## Crystals that contain titanium, calculated maximum atomic spin moments

10 crystals that contain titanium. Columns: maximum atomic spin moments. Values calculated with PBE, run in FLEUR MaX-R8.1. Geometry from a prior relaxation with PBEsol. Mean atomic mass: taken from the formula, not computed.

| crystal | structure | mean atomic mass (u) | max. spin moment of an atom (μB) |
|---|---|---|---|
| TiFe2BiO6 | R3 | 46.45 | 3.5 |
| TiCd2 | P6_3/mmc | 90.90 | 1.1 |
| Ti4FeCuIr2 | R-3m | 86.91 | 1.0 |
| TiVO4 | P-42_1m | 27.13 | 0.8 |
| Ti2AlGaO6 | R3 | 28.84 | 0.8 |
| TiAlCo2 | P4/mmm | 48.18 | 0.5 |
| HfTiNb2O8 | Cmm2 | 45.01 | 0.5 |
| LiTi | CsCl type | 27.40 | 0.4 |
| TiAg3 | I4/mmm | 92.87 | 0.3 |
| TiCu | Pmma | 55.71 | 0.0 |

Mean atomic mass versus maximum atomic spin moment: no discernible pattern. 4 crystals contain oxygen. Their mean maximum atomic spin moment is 1.4 μB, against 0.6 μB for the rest. The largest maximum atomic spin moment belongs to TiFe2BiO6 (3.5 μB) and the smallest to TiCu (0.0 μB).